### Results for crystals of space group Immm: maximum instantaneous d-shell moment and maximum lasting d-shell moment

The table lists the maximum instantaneous d-shell moment and maximum lasting d-shell moment of 14 crystals of space group Immm, calculated with PBEsol+DMFT in w2dynamics 1.1.5 on the bands of Quantum ESPRESSO 7.5. The geometries come from an earlier relaxation with PBEsol. The calculations assume a paramagnet at 600 K. Only the mean atomic mass comes from the formula. It is not an outcome of the calculations.

<table>
<tr><th>crystal</th><th>max. instantaneous moment of a d shell (μB)</th><th>max. lasting moment of a d shell (μB)</th><th>mean atomic mass (u)</th></tr>
<tr><td>Mn3P4</td><td>3.65</td><td>3.491</td><td>41.2</td></tr>
<tr><td>MnCu2</td><td>3.62</td><td>3.475</td><td>60.7</td></tr>
<tr><td>Mn3Ga4</td><td>3.26</td><td>2.977</td><td>63.4</td></tr>
<tr><td>Mn3Fe6SiGe2</td><td>3.09</td><td>2.770</td><td>56.1</td></tr>
<tr><td>Mn3C4</td><td>3.07</td><td>2.736</td><td>30.4</td></tr>
<tr><td>Mn3Fe6Si2Ge</td><td>3.05</td><td>2.717</td><td>52.4</td></tr>
<tr><td>Al2InFe3Co6</td><td>2.77</td><td>2.564</td><td>57.5</td></tr>
<tr><td>Mn5CoSn6</td><td>2.85</td><td>2.382</td><td>87.2</td></tr>
<tr><td>Mn3Al4</td><td>2.86</td><td>2.342</td><td>39.0</td></tr>
<tr><td>Mn3B4</td><td>2.18</td><td>1.191</td><td>29.7</td></tr>
<tr><td>Co4Ni</td><td>1.61</td><td>0.798</td><td>58.9</td></tr>
<tr><td>Ca2CuO3</td><td>0.90</td><td>0.746</td><td>31.9</td></tr>
<tr><td>Cr3P4</td><td>1.96</td><td>0.381</td><td>40.0</td></tr>
<tr><td>VCo2</td><td>1.86</td><td>0.350</td><td>56.3</td></tr>
</table>

The maximum lasting d-shell moment and the maximum instantaneous d-shell moment mostly rise together: crystals with a larger maximum lasting d-shell moment usually show a larger maximum instantaneous d-shell moment. Al2InFe3Co6 and Mn3Al4 depart from this pattern. The maximum lasting d-shell moment is larger for Al2InFe3Co6 (2.564 μB) than for Mn3Al4 (2.342 μB), yet the maximum instantaneous d-shell moment of Al2InFe3Co6, at 2.77 μB, is smaller than the 2.86 μB found for Mn3Al4. The series Mn3B4 1.191 μB, Mn3Al4 2.342 μB, Mn3Ga4 2.977 μB replaces one element by the next one down its group, and each replacement raises the maximum lasting d-shell moment.